This table gives minimum direct gap and volume per atom for 16 crystals that contain carbon. The values are not measured. They were calculated with r2SCAN+rVV10, using VASP 6.6.1. The column with the mean atomic mass was not calculated. It is obtained from the formula of each crystal.

\begin{tabular}{lrrrr}
\hline
crystal & structure & minimum direct gap (eV) & volume per atom (Å³) & mean atomic mass (u) \\
\hline
Se2C & Pbcn & 2.3 & 29.1 & 57 \\
CS2 & Pa-3 & 3.5 & 25.8 & 25 \\
SnC & P6\_3/mmc & 0.4 & 20.6 & 65 \\
NbBiC2 & R3m & 1.4 & 19.3 & 81 \\
TaBiC2 & R3m & 1.6 & 19.2 & 103 \\
ZnCdC2S6 & R-3 & 1.4 & 18.3 & 39 \\
H2C9S2I2N2 & P-1 & 1.6 & 15.6 & 27 \\
Mg2C & antifluorite & 2.0 & 13.2 & 20 \\
Mg2C3 & Pnnm & 3.0 & 12.4 & 17 \\
GeC & zinc blende & 3.7 & 12.0 & 42 \\
Ge2CO2 & I-4m2 & 1.9 & 11.8 & 38 \\
Al4C3 & R-3m & 2.4 & 11.4 & 21 \\
H2C4SN & P2\_1/c & 3.0 & 11.2 & 12 \\
CaMgC2O6 & R-3 & 6.2 & 10.5 & 18 \\
ZnH6C2 & P2\_1/c & 4.8 & 9.0 & 11 \\
Be2C & antifluorite & 4.6 & 6.7 & 10 \\
\hline
\end{tabular}

The largest volume per atom in the table belongs to Se2C (29.1 Å³), and the smallest to Be2C (6.7 Å³). The volume per atom and the mean atomic mass tend to rise together: a larger volume per atom usually goes with a higher mean atomic mass. CS2 and GeC do not follow this tendency. CS2 has the larger volume per atom (25.8 Å³ against 12.0 Å³), but its mean atomic mass is lower (25 u against 42 u). Whether each of these crystals can be made is not something this kind of calculation can tell. Some of them exist only on paper.